### Formation energy and minimum optical phonon frequency for crystals that contain oxygen

The table gives formation energy and minimum optical phonon frequency for 9 crystals that contain oxygen, calculated with PBEsol in ABINIT.

```
crystal               formation energy (eV/atom)  min. optical phonon at Γ (cm⁻¹)
Ga2O3 (R-3c)                               -1.93                              154
AlInO3 (R3c)                               -2.32                              145
Li2MoGeO6 (R-3)                            -1.97                              109
LiInO2 (R-3m)                              -1.66                              109
HfO2 (P4_2/nmc)                            -3.59                              104
CsRbO (half-Heusler)                       -0.98                              100
MgGeO2 (R-3m)                              -1.65                             -100
Ca2TaGaO6 (I4/m)                           -2.85                             -131
Ba2SnPbO6 (Fm-3m)                          -1.98                             -135
```

No clear pattern links the formation energy to the minimum optical phonon frequency among these crystals. At the top of the range in minimum optical phonon frequency stands Ga2O3, with 154 cm⁻¹. At the bottom stands Ba2SnPbO6, with -135 cm⁻¹.

Any negative value among the phonon frequencies marks an imaginary mode, and so an unstable structure in this form.